Results for crystals of space group P2/m that contain nitrogen (mean nearest-neighbour distance and density)

What follows are calculated mean nearest-neighbour distance and density for 9 crystals of space group P2/m that contain nitrogen. I did the calculations in Quantum ESPRESSO at the PBEsol level. The mean atomic mass I list is simply worked out from the formula of each crystal. Whether all these crystals can be made is not something these calculations reveal, and some of them exist only on paper.

```
crystal    mean nearest-neighbour distance (Å)  density (g/cm³)  mean atomic mass (u)
Y3Sc2GaN6                               2.2323              5.6                 42.53
Sc5AlN6                                 2.1840              4.3                 27.98
Sc5GaN6                                 2.1966              4.8                 31.55
YGa5N6                                  2.0938              7.0                 43.46
Y2AlGaN4                                2.2113              5.9                 41.32
Sc5InN6                                 2.2235              5.2                 35.30
GaAlN2                                  1.7363              4.4                 31.18
Cr2WMoN4                                2.0547             10.2                 54.98
Sc3AlInN5                               2.1804              5.3                 34.67
```

As far as I can tell, knowing the mean nearest-neighbour distance of a crystal in this set tells you little about its mean atomic mass. The series Sc5AlN6 2.1840 Å, Sc5GaN6 2.1966 Å, Sc5InN6 2.2235 Å shows the mean nearest-neighbour distance growing steadily as the element moves down the group. The mean nearest-neighbour distance ranges from 1.7363 Å for GaAlN2 up to 2.2323 Å for Y3Sc2GaN6.